## Calculated volume per atom, density and net spin moment per atom for crystals that contain manganese

The table lists the volume per atom, density and net spin moment per atom of 16 crystals that contain manganese. All values were calculated with LDA in VASP 6.6.1.

```
crystal,volume per atom (Å³),density (g/cm³),net moment per atom (μB)
MnAl4 (Im-3m),16.9,3.20,0.0
CaMnSO2 (P4/mmm),12.7,4.16,0.0
Ca2TiMnO6 (P4/mmm),10.5,4.41,0.3
CaMnO3 (Pnma),9.9,4.81,0.6
MnSe (Cmc2_1),21.5,5.16,0.0
MnSe (I-4m2),21.5,5.18,0.0
Sr2MnO4 (I4/mmm),12.1,5.75,0.0
MnCdSb2S2 (Pm),20.3,6.49,0.3
MnZn3Be3Co (P-4m2),10.2,6.83,0.2
La2MnAlO6 (P4/mmm),10.6,7.12,0.3
Mn2Al2SiPb (P4mm),15.4,7.18,0.5
MnNiP (Pnma),10.5,7.61,0.6
MnCoP (Pnma),10.5,7.67,0.8
TiMnCo2 (Heusler),11.4,8.02,1.2
MnCoAs (P4/nmm),12.0,8.68,1.0
MnAlBi2O6 (I4/m),10.8,9.12,0.4
```

In most cases, the net spin moment per atom is larger where the density is higher. This is a tendency, not a rule. One exception is MnZn3Be3Co. It has a higher density than CaMnO3 (6.83 g/cm³ against 4.81 g/cm³), but its net spin moment per atom is smaller (0.2 μB against 0.6 μB). The density is highest for MnAlBi2O6 and lowest for MnAl4. The values are 9.12 g/cm³ and 3.20 g/cm³. Mean density: 4.46 g/cm³ for the 3 crystals that contain calcium, 6.77 g/cm³ for the others.